### Density of states near the Fermi level and Fermi velocity for a set of crystals of space group P4/mmm

This table contains density of states near the Fermi level and Fermi velocity of 8 crystals of space group P4/mmm. The values come from r2SCAN+rVV10 calculations run in VASP. Structures used here come from an earlier relaxation with PBEsol. The mean atomic mass is not a calculated result. It follows from the chemical formula.

\begin{tabular}{lrrr}
\hline
crystal & DOS within 0.2 eV of the Fermi level (states/eV per atom) & mean Fermi velocity (×10⁵ m/s) & mean atomic mass (u) \\
\hline
HfTiN2 & 0.39 & 7.786 & 63.59 \\
NbMo3 & 0.47 & 7.681 & 95.19 \\
TiMoCN & 0.49 & 6.296 & 42.46 \\
Be2PtRu & 0.57 & 5.164 & 78.54 \\
AgMo & 0.67 & 6.143 & 101.91 \\
TiRuCN & 0.74 & 3.489 & 43.74 \\
Co2NiPt & 0.75 & 4.049 & 92.91 \\
Ta3Nb & 1.31 & 5.338 & 158.94 \\
\hline
\end{tabular}

Of all entries, HfTiN2 shows the highest Fermi velocity (7.786 ×10⁵ m/s) and TiRuCN the lowest (3.489 ×10⁵ m/s). Where the Fermi velocity is higher, the density of states near the Fermi level is usually lower. Compared with TiRuCN, Ta3Nb has a higher Fermi velocity (5.338 ×10⁵ m/s against 3.489 ×10⁵ m/s) but a higher density of states near the Fermi level (1.31 states/eV per atom against 0.74 states/eV per atom), contrary to the tendency. Mean Fermi velocity: 6.707 ×10⁵ m/s for the 3 crystals that contain molybdenum, 5.165 ×10⁵ m/s for the remaining ones.